For 6 crystals of space group R3m, the electronic permittivity, minimum optical phonon frequency and volume per atom were calculated with r2SCAN, using the unnamed code. The results are collected in the following table.

```
crystal     electronic relative permittivity  min. optical phonon at Γ (cm⁻¹)  volume per atom (Å³)
ZnBeS2                                   5.2                              115                  17.0
YSc2GaN4                                 8.8                               88                  11.7
PbTiO3                                   6.6                               58                  12.5
ZnSe                                     6.3                               38                  22.7
Zn3CdSe2S2                               6.0                               38                  22.5
CdS                                      5.4                               34                  25.4
```

The volume per atom and the minimum optical phonon frequency largely ran against each other: a larger volume per atom usually came with a lower minimum optical phonon frequency. One exception was ZnBeS2: its volume per atom was larger than that of YSc2GaN4 (17.0 Å³ against 11.7 Å³), yet its minimum optical phonon frequency, 115 cm⁻¹, was higher than the 88 cm⁻¹ of YSc2GaN4. Crystals that contain sulfur, of which there were 3, had a mean volume per atom of 21.6 Å³, compared with 15.6 Å³ for all others.